This table holds calculated values, not measured ones: the band gaps of 8 crystals that contain nitrogen, obtained with LDA in PySCF. The geometries were fixed in advance by a relaxation with r2SCAN+D3(BJ), and these calculations used them as they were. The column for mean atomic mass needs no calculation. It follows from the formula of each crystal.

```
crystal          mean atomic mass (u)  band gap (eV)
Al2PN (P3m1)                     24.7          0.000
B6SbN5 (P-6m2)                   21.4          0.000
InB2SbN2 (P3m1)                  47.7          0.000
InB2PN2 (P3m1)                   32.6          0.000
InH2N (P3m1)                     32.7          1.796
InB5N6 (P-62m)                   21.1          2.229
GaH2N (P3m1)                     21.4          3.331
AlH2N (P3m1)                     10.8          4.334
```

A higher mean atomic mass usually goes with a smaller band gap here. Compare InH2N with B6SbN5. Although InH2N has the higher mean atomic mass, 32.7 u against 21.4 u, its band gap of 1.796 eV is larger than that of B6SbN5, 0.000 eV.